### Computed density of states near the Fermi level and defect formation energy: point defects in crystals that contain lanthanum

Below are density of states near the Fermi level and defect formation energy of 7 point defects in crystals that contain lanthanum. All values were calculated with PBEsol in CP2K.

| crystal | crystal structure | defect | DOS within 0.4 eV of the Fermi level (states/eV per atom) | defect formation energy (eV) |
|---|---|---|---|---|
| LaYB4C4 | P4/m | Y vacancy, cell of 39 atoms | 0.136 | 4.02 |
| LaScIr4 | F-43m | La vacancy, cell of 23 atoms | 0.825 | 3.29 |
| LaHg2 | P6/mmm | B interstitial, cell of 37 atoms | 0.639 | 2.28 |
| La2Al3Si | P-6m2 | Si vacancy, cell of 23 atoms | 0.581 | 2.28 |
| LaPd2Sb2 | P4/nmm | Sb vacancy (5-fold site), cell of 29 atoms | 0.480 | 2.16 |
| LaMg7 | P4/mmm | Mg vacancy (site 2 of 4), +2% biaxial strain in the (001) plane, cell of 63 atoms | 0.498 | 1.85 |
| LaCu2 | P6/mmm | Cu vacancy, cell of 35 atoms | 0.641 | 0.48 |

The La vacancy in LaScIr4 has the highest density of states near the Fermi level in the table, 0.825 states/eV per atom, and the Y vacancy in LaYB4C4 the lowest, 0.136 states/eV per atom. In this table the density of states near the Fermi level and the defect formation energy show no clear relation. The B interstitial in LaHg2 and the Cu vacancy in LaCu2 match in density of states near the Fermi level (0.639 states/eV per atom against 0.641 states/eV per atom) but not in defect formation energy (2.28 eV against 0.48 eV).